## Sheets that contain selenium: band gap, ionisation energy and electron affinity

PBEsol calculations in Quantum ESPRESSO 7.5 gave the band gap, ionisation energy and electron affinity listed here for 6 sheets that contain selenium. The structures were relaxed beforehand with PBE+D3(BJ), a different method.

| crystal | form | band gap (eV) | ionisation energy (eV) | electron affinity (eV) |
|---|---|---|---|---|
| ZrHf3Se4S4 | 2 layers | 0.565 | 5.7 | 5.168 |
| WSe2 | 4 layers | 0.984 | 4.9 | 3.883 |
| As2Se3 | 3 layers | 0.362 | 5.1 | 4.768 |
| MoSe2 | turned 180°, Se over a hollow | 1.152 | 5.1 | 3.960 |
| PtSnSe4 | single layer | 0.765 | 5.4 | 4.684 |
| PtSe2 | single layer | 1.316 | 5.7 | 4.364 |

Band gap and electron affinity mostly run opposite: a larger band gap usually comes with a smaller electron affinity. Compare PtSe2 and WSe2: the band gap of PtSe2 is larger (1.316 eV against 0.984 eV), but its electron affinity is larger (4.364 eV against 3.883 eV). The electron affinity ranges from 3.883 eV for WSe2 to 5.168 eV for ZrHf3Se4S4.